**Crystals of the Cu3Au type that contain lead: Debye temperature, lattice parameter a and Young's modulus**

Using UPET 0.3.1 with PET-OMAD-S, we computed the Debye temperature, lattice parameter a and Young's modulus of 12 crystals of the Cu3Au type that contain lead. The results are listed in the table.

| crystal | elastic Debye temperature (K) | a (Å) | Young's modulus (GPa) |
|---|---|---|---|
| Ni3Pb | 317 | 3.75 | 162.02 |
| Pd3Pb | 257 | 4.04 | 136.36 |
| Pt3Pb | 203 | 4.07 | 129.65 |
| Ag3Pb | 157 | 4.26 | 49.90 |
| AgPb3 | 94 | 4.75 | 22.21 |
| AlPb3 | 103 | 4.80 | 23.41 |
| YPb3 | 101 | 4.81 | 24.82 |
| NaPb3 | 130 | 4.85 | 35.47 |
| CaPb3 | 137 | 4.86 | 40.52 |
| SnPb3 | 102 | 4.88 | 25.42 |
| LaPb3 | 99 | 4.91 | 24.53 |
| SrPb3 | 137 | 4.94 | 42.06 |

Ni3Pb came out with the highest Young's modulus, 162.02 GPa, and AgPb3 with the lowest Young's modulus, 22.21 GPa. I found that a higher Debye temperature usually went together with a higher Young's modulus. AlPb3 and YPb3 went against this. With 103 K, AlPb3 had a higher Debye temperature than YPb3, which had 101 K. Even so, the Young's modulus of AlPb3, 23.41 GPa, was lower than that of YPb3, 24.82 GPa. The series Ni3Pb 162.02 GPa, Pd3Pb 136.36 GPa, Pt3Pb 129.65 GPa replaced one element by the member below it in the same group, and each replacement lowered the Young's modulus.